Calculated mean nearest-neighbour distance, density of states near the Fermi level and work function for 10 films with (11-20) faces are tabulated here. Method: PBE, program: VASP.

```json
[
  {"crystal": "Zr(11-20)", "crystal structure": "hcp", "film": "4.8 Å", "mean nearest-neighbour distance (Å)": 3.0230, "DOS within 0.2 eV of the Fermi level (states/eV per atom)": 1.76, "work function (eV)": 3.245},
  {"crystal": "AlRuW(11-20)", "crystal structure": "P3m1", "film": "4.2 Å", "mean nearest-neighbour distance (Å)": 2.5476, "DOS within 0.2 eV of the Fermi level (states/eV per atom)": 0.99, "work function (eV)": 3.957},
  {"crystal": "PtSb(11-20)", "crystal structure": "NiAs type", "film": "4.2 Å", "mean nearest-neighbour distance (Å)": 2.6613, "DOS within 0.2 eV of the Fermi level (states/eV per atom)": 0.37, "work function (eV)": 4.050},
  {"crystal": "NbMoN2(11-20)", "crystal structure": "P-6m2", "film": "8.9 Å", "mean nearest-neighbour distance (Å)": 2.0999, "DOS within 0.2 eV of the Fermi level (states/eV per atom)": 0.43, "work function (eV)": 4.131},
  {"crystal": "InAg(11-20)", "crystal structure": "WC type", "film": "4.9 Å", "mean nearest-neighbour distance (Å)": 2.8723, "DOS within 0.2 eV of the Fermi level (states/eV per atom)": 0.57, "work function (eV)": 4.248},
  {"crystal": "NiAuSn2(11-20)", "crystal structure": "P-3m1", "film": "6.3 Å", "mean nearest-neighbour distance (Å)": 2.6055, "DOS within 0.2 eV of the Fermi level (states/eV per atom)": 0.59, "work function (eV)": 4.264},
  {"crystal": "TiBeB(11-20)", "crystal structure": "P-6m2", "film": "4.9 Å", "mean nearest-neighbour distance (Å)": 1.9923, "DOS within 0.2 eV of the Fermi level (states/eV per atom)": 0.68, "work function (eV)": 4.271},
  {"crystal": "In2SbP(11-20)", "crystal structure": "R-3m", "film": "4.0 Å", "mean nearest-neighbour distance (Å)": 2.6395, "DOS within 0.2 eV of the Fermi level (states/eV per atom)": 0.29, "work function (eV)": 4.658},
  {"crystal": "MnFeSe2(11-20)", "crystal structure": "P-3m1", "film": "5.7 Å", "mean nearest-neighbour distance (Å)": 2.4006, "DOS within 0.2 eV of the Fermi level (states/eV per atom)": 0.87, "work function (eV)": 4.696},
  {"crystal": "AgW2(11-20)", "crystal structure": "CdI2 type", "film": "6.9 Å", "mean nearest-neighbour distance (Å)": 2.6507, "DOS within 0.2 eV of the Fermi level (states/eV per atom)": 0.95, "work function (eV)": 4.840}
]
```

Zr(11-20) has the highest density of states near the Fermi level (1.76 states/eV per atom), In2SbP(11-20) the lowest (0.29 states/eV per atom). This table shows no consistent relation between the density of states near the Fermi level and the work function.